## Density and mean nearest-neighbour distance: crystals that contain copper

We calculated the density and mean nearest-neighbour distance of 15 crystals that contain copper with WC, using GPAW 26.7.0. The table collects the results. The column with the mean atomic mass needs no calculation. The formula fixes it.

```
crystal            structure  density (g/cm³)  mean atomic mass (u)  mean nearest-neighbour distance (Å)
CuPt                    R-3m            15.84                 129.3                                 2.64
HfCu               CsCl type            12.22                 121.0                                 2.77
Cu2Ir              CdI2 type            14.01                 106.4                                 2.55
CuAg                  P4/mmm            10.06                  85.7                                 2.69
ZrCdCu2              Heusler             8.74                  82.7                                 2.73
TiCu4Ir                F-43m            10.99                  82.4                                 2.50
CdCu2GeSe4             I-42m             5.73                  78.5                                 2.42
NiCu2Sn                F-43m             9.44                  76.1                                 2.59
Cu3Pd             Cu3Au type             9.99                  74.3                                 2.59
CoCu2              CdI2 type             9.27                  62.0                                 2.48
SrCu4PbO4              I-4m2             7.02                  61.3                                 1.96
CuInS2                 I-42d             4.83                  60.6                                 2.34
LaCuO3      cubic perovskite             7.39                  50.1                                 2.08
SrCu2O2             I4_1/amd             5.71                  49.3                                 1.96
Cu2O                   Pn-3m             6.20                  47.7                                 1.84
```

The mean nearest-neighbour distance ranges from 1.84 Å for Cu2O up to 2.77 Å for HfCu. Crystals with a larger mean nearest-neighbour distance mostly have a higher mean atomic mass too. TiCu4Ir and Cu3Pd are one counterexample. The mean nearest-neighbour distance of Cu3Pd (2.59 Å) is larger than that of TiCu4Ir (2.50 Å), but the mean atomic mass of Cu3Pd (74.3 u) is lower than that of TiCu4Ir (82.4 u).